The mean nearest-neighbour distance, maximum zone-centre phonon frequency without LO shift and Young's modulus of crystals of space group R3m that contain nitrogen

We calculated the mean nearest-neighbour distance, maximum zone-centre phonon frequency without LO shift and Young's modulus of 11 crystals of space group R3m that contain nitrogen with GFN1-xTB, using tblite 0.8.0, and collect the results here.

```
crystal    mean nearest-neighbour distance (Å)  max. phonon at Γ, no LO shift (cm⁻¹)  Young's modulus (GPa)
In4AsP2N                                2.4595                                   403                  43.52
In5P4N                                  2.4800                                   417                  64.39
AlGa4As4N                               2.3355                                   434                  72.97
Al8As4P3N                               2.2747                                   429                  78.87
AlB3P2N2                                1.8206                                   869                 242.09
B4As2PN                                 1.8574                                   917                 256.44
HfTi3CN3                                2.0884                                   566                 282.71
B5P4N                                   1.8592                                   929                 314.54
HfTi3C3N                                2.1180                                   605                 320.66
HfSi4GeN8                               1.8910                                   737                 342.07
Si4GePbN8                               1.9024                                   711                 345.35
```

Crystals with a higher maximum zone-centre phonon frequency without LO shift mostly have a smaller mean nearest-neighbour distance, though the trend is not strict. One exception is B5P4N, with a maximum zone-centre phonon frequency without LO shift of 929 cm⁻¹ and a mean nearest-neighbour distance of 1.8592 Å, compared with AlB3P2N2, with a maximum zone-centre phonon frequency without LO shift of 869 cm⁻¹ and a mean nearest-neighbour distance of 1.8206 Å. Its maximum zone-centre phonon frequency without LO shift is higher, but its mean nearest-neighbour distance is larger. Of all the crystals listed, B5P4N has the highest maximum zone-centre phonon frequency without LO shift (929 cm⁻¹) and In4AsP2N the lowest (403 cm⁻¹).

Whether all of these crystals can actually be made is not something these calculations tell us. Some exist only on paper.